### Values of band gaps in crystals of space group R3m

Calculations with PBE+SOC, run in SIESTA, provide the band gaps of the 8 crystals of space group R3m below. The crystal structures come from an earlier relaxation with a different method, PBEsol. The mean atomic mass listed here derives from the formula and needs no calculation.

```
crystal,band gap (eV),mean atomic mass (u)
AlInP2,1.36,51
ScAl2In2N5,1.31,40
AlBPN,0.77,21
CdSnSe2,0.63,97
AlInSbAs,0.00,85
ZnCdAsCl,0.00,72
Al2In2AsN5,0.00,43
MgSiAsP,0.00,40
```

Averaged over the 4 crystals that contain arsenic, the band gap is 0.00 eV. The remaining crystals average 1.02 eV. No clear pattern connects the band gaps in this table with the mean atomic masses.